**Table of gap between filled and empty levels and maximum atomic spin moment: gallium vacancies in crystals that contain oxygen**

For 6 gallium vacancies in crystals that contain oxygen, GPAW calculations at the PBE level give the gap between filled and empty levels and maximum atomic spin moment shown below. Structures were relaxed beforehand with PBEsol.

```
crystal    crystal structure                                      defect  gap between filled and empty levels (eV)  max. spin moment of an atom (μB)
AlGa2InO6                 R3  Ga vacancy (site 2 of 2), cell of 39 atoms                                     0.000                             0.240
InGaZnO4                 R3m                Ga vacancy, cell of 27 atoms                                     0.000                             0.263
Al3GaO6                   R3                Ga vacancy, cell of 39 atoms                                     0.000                             0.285
ScGa3O6                   Cm  Ga vacancy (site 2 of 3), cell of 29 atoms                                     0.017                             0.384
Ga2O3                   C2/m  Ga vacancy (4-fold site), cell of 29 atoms                                     0.035                             0.432
AlGaO3                    Cm  Ga vacancy (4-fold site), cell of 29 atoms                                     0.055                             0.446
```

By and large, the crystals with the larger maximum atomic spin moment are also those with the larger gap between filled and empty levels.